Crystals that contain sodium: band gap, volume per atom and density

The band gap, volume per atom and density of 9 crystals that contain sodium were calculated with rev-vdW-DF2, using CP2K, and are collected in the table. The mean atomic mass needs no calculation beyond the formula itself.

```
crystal,structure,band gap (eV),volume per atom (Å³),density (g/cm³),mean atomic mass (u)
Na3N,ReO3 type,0.000,26.750,1.288,20.7
NaLiSc2S4,P4/mmm,0.000,18.155,2.836,31.0
NaNbO3,P4/mbm,1.615,12.139,4.484,32.8
Na3SbS4,I-43m,1.681,23.000,2.879,39.9
CsRbNaScF6,P4_2/mmc,6.932,16.874,3.939,40.0
CsRbNaScF6,F-43m,6.956,16.932,3.926,40.0
NaNbS2,P6_3/mmc,0.600,18.061,4.138,45.0
NaLiSc2Te4,P4/mmm,0.000,26.315,4.971,78.8
NaBi,P4/mmm,0.000,29.264,6.581,116.0
```

The volume per atom ranges from 12.139 Å³ for NaNbO3 to 29.264 Å³ for NaBi. Crystals with a larger band gap mostly have a smaller volume per atom. The tendency does not hold for Na3SbS4 and NaNbS2. Although Na3SbS4 has the larger band gap of the two (1.681 eV, 0.600 eV), its volume per atom of 23.000 Å³ is larger than the 18.061 Å³ of NaNbS2.